Table of elastic constant C11 and volume per atom for crystals of space group I4/mmm

The table lists the elastic constant C11 and volume per atom of 9 crystals of space group I4/mmm. All values were calculated with SevenNet-0 in SevenNet.

```
crystal,C11 (GPa),volume per atom (Å³)
ZrV2N3,348.48,10.1
HfRu2Si2,206.25,15.6
K2MgH4,61.66,16.0
Sr2Ti2P2OF2,205.33,16.5
ThRu2Ge2,201.13,18.6
ThOs2Ge2,185.66,18.7
In2Ni,91.02,19.0
K2CaH4,53.81,19.8
SrVBi2,61.83,29.9
```

SrVBi2 has the largest volume per atom in the table, 29.9 Å³. ZrV2N3 has the smallest volume per atom, 10.1 Å³. Sorting by elastic constant C11 roughly reverses the order by volume per atom. Crystals with a higher elastic constant C11 mostly have a smaller volume per atom. ThOs2Ge2 is an exception. Its elastic constant C11 is higher than that of K2MgH4 (185.66 GPa against 61.66 GPa). Yet its volume per atom is larger: 18.7 Å³ against 16.0 Å³. Compare K2MgH4 (elastic constant C11 61.66 GPa, volume per atom 16.0 Å³) with SrVBi2 (elastic constant C11 61.83 GPa, volume per atom 29.9 Å³). The elastic constant C11 is close, the volume per atom is clearly different.